On the densities of crystals that contain nickel

The following table gathers calculated densities for 9 crystals that contain nickel. The calculations were performed in SevenNet at the SevenNet-0 level. The mean atomic mass requires no calculation, being determined by the composition.

```
crystal,density (g/cm³),mean atomic mass (u)
NiIrMo6 (Pm-3),11.2,103
NiCu2Te3 (P-6m2),6.3,95
Ni3Sn3Sb (Cm),8.5,93
EuNi2Ge2 (I4/mmm),8.0,83
GdNi5 (P6/mmm),9.2,75
CeNi2Si2 (I4/mmm),6.7,63
ScNi2 (cubic Laves),6.6,54
NiSiAs (half-Heusler),6.0,54
CoNi2O4 (spinel),5.6,34
```

The density is highest for NiIrMo6, with 11.2 g/cm³, and lowest for CoNi2O4, with 5.6 g/cm³. Taken as a whole, the table shows the density increasing with the mean atomic mass, albeit not in every case. The tendency does not hold for NiCu2Te3 and GdNi5. Although the mean atomic mass of NiCu2Te3 is higher (95 u as against 75 u), its density of 6.3 g/cm³ is lower than the 9.2 g/cm³ of GdNi5. NiCu2Te3 has the heavier atoms, yet it is the less dense of the two. The explanation lies in the room they occupy: the volume per atom is 24.794 Å³ for NiCu2Te3, against 13.616 Å³ for GdNi5.